**Calculated band gap, volume per atom and formation energy of crystals that contain sulfur**

We calculated the band gap, volume per atom and formation energy of 12 crystals that contain sulfur with AM05 in VASP and list the results below. Unlike the other columns, the mean atomic mass comes from the formula, not from the calculations. Band gaps from AM05 usually lie below experiment. Calculations of this kind do not show whether all of these crystals can be made, and some of them exist only on paper.

\begin{tabular}{lrrrrr}
\hline
crystal & structure & band gap (eV) & volume per atom (Å³) & formation energy (eV/atom) & mean atomic mass (u) \\
\hline
ZrS2 & Pca2\_1 & 0.86 & 19.510 & -1.416 & 51.8 \\
TiS2 & Pca2\_1 & 0.22 & 16.743 & -1.086 & 37.3 \\
LiInSeS & I2\_12\_12\_1 & 1.96 & 24.472 & -0.868 & 58.2 \\
Zn5Se2S3 & I-4m2 & 1.70 & 20.616 & -0.713 & 58.1 \\
Zn6TeSeS4 & P3m1 & 0.25 & 21.287 & -0.639 & 60.6 \\
SnPb3S4 & C2/m & 0.00 & 25.292 & -0.471 & 108.6 \\
Cd4Se3S & Pm-3m & 0.00 & 21.898 & -0.444 & 89.8 \\
Sn4Se3S & Pm-3m & 0.00 & 25.803 & -0.416 & 93.0 \\
AgHgSI & Pmma & 1.19 & 28.875 & -0.218 & 116.9 \\
Ge4Se3S & Pm-3m & 0.00 & 21.014 & -0.211 & 69.9 \\
SnS2 & Pbcn & 0.00 & 22.275 & -0.182 & 60.9 \\
GeSb2S4 & I-4m2 & 0.00 & 22.558 & -0.127 & 63.5 \\
\hline
\end{tabular}

The smallest volume per atom, 16.743 Å³, belongs to TiS2, and the largest, 28.875 Å³, to AgHgSI. Crystals with a higher mean atomic mass tend to have a larger volume per atom as well. The trend does not hold for Ge4Se3S relative to LiInSeS. The mean atomic mass is higher for Ge4Se3S (69.9 u) than for LiInSeS (58.2 u), while the volume per atom is smaller for Ge4Se3S (21.014 Å³) than for LiInSeS (24.472 Å³).